Table of band gaps for crystals of space group R3 that contain oxygen

This table holds calculated values of the band gaps for 8 crystals of space group R3 that contain oxygen. The calculations were done in the unnamed code at the r2SCAN level. We take the crystal structures as relaxed earlier with PBEsol. The mean atomic mass is simply worked out from the formula, so it is not a result of the calculations.

| crystal | band gap (eV) | mean atomic mass (u) |
|---|---|---|
| La4Y2O9 | 4.4 | 58.5 |
| LuGaO3 | 3.7 | 58.5 |
| ZnCdSi2O6 | 3.7 | 33.0 |
| LuGa4In3O12 | 2.5 | 49.5 |
| Ti2FeRuO6 | 0.8 | 34.9 |
| Ni3SeO6 | 0.3 | 35.1 |
| Pt3TeO6 | 0.0 | 80.9 |
| Y2Ti4O9 | 0.0 | 34.2 |

The band gap does not follow the mean atomic mass in any clear way across this table.